### Crystals that contain zirconium and their longitudinal speed of sound, Poisson's ratio, minimum optical phonon frequency and transverse speed of sound

This table covers 14 crystals that contain zirconium. For each crystal it gives the longitudinal speed of sound, Poisson's ratio, minimum optical phonon frequency and transverse speed of sound. The values come from calculations with PET-OMat-S in UPET.

| crystal | structure | longitudinal speed of sound (km/s) | Poisson's ratio | min. optical phonon at Γ (cm⁻¹) | transverse speed of sound (km/s) |
|---|---|---|---|---|---|
| ZrTi2N3 | C2/m | 8.415 | 0.2687 | 143 | 4.733 |
| Zr3Ti4N7 | Immm | 8.325 | 0.2706 | 109 | 4.668 |
| Zr5CN4 | I4/m | 7.734 | 0.2479 | 158 | 4.478 |
| Zr4VN5 | R-3m | 7.633 | 0.2715 | 103 | 4.275 |
| ZrHfTiN3 | P3m1 | 6.986 | 0.2538 | 118 | 4.013 |
| Zr3TaN4 | R-3m | 6.821 | 0.2975 | 97 | 3.662 |
| Zr2Hf2TiN5 | Immm | 6.666 | 0.2664 | 112 | 3.762 |
| Li5ZrP3 | C2/c | 6.202 | 0.2316 | 114 | 3.666 |
| ZrNbNi2Si4 | Pmmm | 5.537 | 0.4035 | -169 | 2.227 |
| ZrMoH | Amm2 | 5.412 | 0.3280 | 158 | 2.738 |
| ZrAl2Sn | Pmm2 | 5.027 | 0.2719 | 72 | 2.814 |
| Zr2ZnInNi | Cmmm | 4.854 | 0.2837 | 82 | 2.667 |
| ZrHfAl2Au2 | P-62m | 4.404 | 0.3068 | 75 | 2.325 |
| Zr3Hf | Cu3Au type | 3.972 | 0.3343 | 92 | 1.982 |

Crystals with a higher transverse speed of sound mostly have a higher minimum optical phonon frequency as well. Compare Zr4VN5 with ZrMoH. Zr4VN5 has a transverse speed of sound of 4.275 km/s, ZrMoH one of 2.738 km/s. Still, Zr4VN5 has a lower minimum optical phonon frequency, with 103 cm⁻¹ against 158 cm⁻¹.

Check the phonon table for negative frequencies. Each one stands for an imaginary frequency. Their presence means that this form of the structure is not stable.